We calculate the maximum atomic spin moment and maximum shift of a host atom of 16 point defects in crystals that contain tin with PBEsol, using VASP, and collect the results in the table below.

| crystal | crystal structure | defect | max. spin moment of an atom (μB) | max. shift of a host atom (Å) |
|---|---|---|---|---|
| K2SnO3 | Pnma | K vacancy, cell of 23 atoms | 0.247 | 0.30 |
| Si4SnC5 | I-4 | Si vacancy, cell of 29 atoms | 0.312 | 0.23 |
| Mg2SnO4 | spinel | Mg vacancy, cell of 27 atoms | 0.298 | 0.20 |
| LiAlSn2O6 | R3 | Sn vacancy (site 1 of 2), cell of 39 atoms | 0.521 | 0.57 |
| Ge2SnN4 | Imma | Sn vacancy, cell of 27 atoms | 0.377 | 0.15 |
| Ge5SnN8 | Pm | Ge vacancy (site 4 of 5), cell of 27 atoms | 0.589 | 0.36 |
| GeSn3O8 | R-3 | Sn vacancy, cell of 23 atoms | 0.493 | 0.27 |
| Cd2SnO4 | Pbam | Cd-on-Sn antisite, cell of 28 atoms | 0.247 | 0.11 |
| CoSnBi2O6 | R3 | O vacancy (site 2 of 2), cell of 29 atoms | 2.534 | 0.23 |
| Co3Sn2S2 | R-3m | Sn vacancy (8-fold site), cell of 27 atoms | 0.000 | 0.09 |
| Ti2MnSnO6 | R3 | Ti vacancy (3-fold site), cell of 39 atoms | 4.373 | 0.65 |
| ZnCdSn2O6 | R3 | Cd vacancy, cell of 39 atoms | 0.150 | 0.20 |
| Sn3N4 | Fd-3m | Sn vacancy (6-fold site), cell of 27 atoms | 0.404 | 0.16 |
| CaSnO3 | R-3 | Ca vacancy, cell of 29 atoms | 0.300 | 0.23 |
| Si2GeSnO8 | Cmmm | Si vacancy, cell of 23 atoms | 0.507 | 0.29 |
| MgCdSn2O6 | R3 | Cd-on-Sn antisite (site 2 of 2), cell of 40 atoms | 0.220 | 0.13 |

The Ti vacancy in Ti2MnSnO6 has the largest maximum atomic spin moment in the table, 4.373 μB, and the Sn vacancy in Co3Sn2S2 has the smallest, 0.000 μB. As the maximum shift of a host atom rises, the maximum atomic spin moment tends to rise too. The K vacancy in K2SnO3 does not fit this tendency: its maximum shift of a host atom is larger than that of the Sn vacancy in Sn3N4 (0.30 Å against 0.16 Å), yet its maximum atomic spin moment is smaller, 0.247 μB against 0.404 μB.